### Crystals that contain platinum: formation energies

The formation energies below are computed values. We got them with PBEsol in GPAW, for 17 crystals that contain platinum. One column doesn't come from the calculations: the mean atomic mass. You get that from the formula.

| crystal | mean atomic mass (u) | formation energy (eV/atom) |
|---|---|---|
| PtMoTe4 (P-3m1) | 133.6 | -0.179 |
| Co2Pt5IrSi8 (Cm) | 94.4 | -0.723 |
| Nb5Pt2Mo (P-4m2) | 118.8 | -0.371 |
| Pt2Te3Se (C2/m) | 142.0 | -0.408 |
| Na2PtH6 (Fm-3m) | 27.5 | -0.400 |
| PdPt (R-3m) | 150.8 | -0.034 |
| Co2Pd2PtSi5 (P4mm) | 66.6 | -0.367 |
| Pt4Si3Ge (Cm) | 117.2 | -0.660 |
| Pt6Si3Ge (C2/m) | 132.7 | -0.626 |
| Fe5Ni2Pt3 (P4/mmm) | 98.2 | -0.108 |
| PtGe4 (P4/nbm) | 97.1 | -0.162 |
| PtPb3TeSe3 (P4/mmm) | 147.6 | -0.190 |
| PtSnS (P2_13) | 115.3 | -0.648 |
| Ni2Pt2SiGe3 (Pm) | 94.2 | -0.495 |
| Lu4CoNiPt2Sb4 (R3m) | 141.2 | -0.964 |
| GaPt2Sb (Pmn2_1) | 145.4 | -0.529 |
| K4NiPt (R-3m) | 68.4 | 0.474 |

For the formation energy, the two ends are K4NiPt at 0.474 eV/atom and Lu4CoNiPt2Sb4 at -0.964 eV/atom. Sort by the formation energy and look at the mean atomic mass. It jumps around. No clear relation.